**Values of degree of spin polarisation near the Fermi level and volume per atom in crystals that contain molybdenum**

Below are 17 crystals that contain molybdenum with their degree of spin polarisation near the Fermi level and volume per atom, each calculated with PBE using GPAW 26.7.0.

| crystal | structure | degree of spin polarisation (%) | volume per atom (Å³) |
|---|---|---|---|
| GaFe3Mo3Ge | Pm | 0.5 | 13.95 |
| Ti2FeMo | P2/m | 1.8 | 14.56 |
| LaMnTlMoO6 | F-43m | 2.8 | 12.78 |
| TaMnMoP3 | R3 | 6.0 | 14.38 |
| MnGa2Mo | P2_1/m | 7.3 | 14.66 |
| NbCo6Mo | P4/mmm | 8.3 | 11.79 |
| TiAlCoMo | F-43m | 9.9 | 14.52 |
| Ti3Mo | Fm-3m | 12.0 | 16.57 |
| Co6WMo | P4/mmm | 12.6 | 11.62 |
| TaNbMnMo3 | R3m | 20.8 | 16.26 |
| AlCo6Mo | P4/mmm | 25.3 | 11.34 |
| FeNiPtMo | P4mm | 31.4 | 13.57 |
| FeMoGe2 | P2_1 | 36.0 | 14.53 |
| MnMo | Cmmm | 39.3 | 13.71 |
| CoMoSi | half-Heusler | 55.0 | 14.26 |
| AlFe2Mo | Heusler | 84.8 | 12.54 |
| VMoCl2F6 | Fm-3m | 98.8 | 13.60 |

Knowing the volume per atom of a crystal here says little about its degree of spin polarisation near the Fermi level. At 98.8 %, the degree of spin polarisation near the Fermi level of VMoCl2F6 is the highest in the table. The lowest degree of spin polarisation near the Fermi level belongs to GaFe3Mo3Ge, with 0.5 %.